**Calculated net spin moment per atom and surface energy of films that contain copper**

The following table gives the net spin moment per atom and surface energy of 13 films that contain copper. Every value in it was calculated with PBE in VASP 6.6.1.

```
crystal,crystal structure,film,net moment per atom (μB),surface energy (J/m²)
Ni2Cu3(10-11),R-3m,8.7 Å,0.12,1.85
CeCu2SiGe(100),I4mm,4.1 Å,0.18,1.39
CoCu3Ag(010),Imm2,7.3 Å,0.35,1.38
CoCu2O3(100),Pmmn,5.7 Å,0.40,0.53
Ni2Cu(11-20),CdI2 type,6.3 Å,0.41,2.01
Ni3Cu(100),I4/mmm,3.5 Å,0.49,1.96
FeCu4(10-11),R-3m,8.8 Å,0.53,1.64
MnCu5(001),P2/m,12.7 Å,0.62,1.25
CoCu(11-20),R-3m,5.0 Å,0.88,1.93
Co2CuAg(110),P4mm,5.7 Å,0.90,1.48
MnCuSe2(11-20),R-3m,3.7 Å,1.00,0.21
Co3NiCu(010),Imm2,3.5 Å,1.24,2.15
MnCuAs(010),Pnma,3.7 Å,1.38,0.82
```

Of the crystals in the table, MnCuAs(010) has the largest net spin moment per atom (1.38 μB) and Ni2Cu3(10-11) the smallest (0.12 μB). I can make out no clear relation between surface energy and net spin moment per atom in this table.